## Mean nearest-neighbour distance, surface energy and work function computed for films that contain titanium

The mean nearest-neighbour distance, surface energy and work function given below for 16 films that contain titanium come from calculations with r2SCAN in the unnamed code.

| crystal | crystal structure | film | mean nearest-neighbour distance (Å) | surface energy (J/m²) | work function (eV) |
|---|---|---|---|---|---|
| Ti2NiPtSi2(100) | Pmn2_1 | 5.6 Å | 2.39 | 2.542 | 4.55 |
| TiW(001) | P2_1/m | 15.4 Å | 2.65 | 2.500 | 3.41 |
| TiNbSi4(110) | F222 | 6.2 Å | 2.44 | 2.493 | 4.19 |
| TiWC2(11-20) | P-6m2 | 3.6 Å | 2.03 | 2.205 | 4.18 |
| Ti3Ga(0001) | P6_3/mmc | 6.9 Å | 2.77 | 2.133 | 4.13 |
| TiTaSi4(010) | Amm2 | 3.5 Å | 2.44 | 2.109 | 4.72 |
| Ti5Nb(010) | Cm | 4.3 Å | 2.67 | 2.052 | 3.43 |
| TiTaAl4(010) | Amm2 | 3.9 Å | 2.74 | 1.969 | 4.17 |
| TiVSi4(010) | Amm2 | 7.0 Å | 2.44 | 1.890 | 4.57 |
| TiTaSi2Ge2(100) | C2 | 8.5 Å | 2.53 | 1.737 | 4.27 |
| TiAl2(010) | Cmmm | 18.2 Å | 2.72 | 1.697 | 4.34 |
| ZrHfTiN3(010) | Imm2 | 4.4 Å | 2.16 | 1.579 | 2.57 |
| TiSiGe(110) | F222 | 6.3 Å | 2.46 | 1.575 | 4.73 |
| ZrTiSi3Ge(100) | C2 | 10.9 Å | 2.53 | 1.541 | 4.02 |
| TiVC2(110) | P4/mmm | 12.6 Å | 2.06 | 1.422 | 4.11 |
| TiWO4(010) | Cmmm | 13.7 Å | 1.94 | 0.950 | 4.69 |

The work function is largest for TiSiGe(110) (4.73 eV) and smallest for ZrHfTiN3(010) (2.57 eV). We see no clear connection between the mean nearest-neighbour distance and the work function among these crystals. Averaged over the 7 crystals that contain silicon, the work function is 4.44 eV, whereas the remaining crystals average 3.89 eV.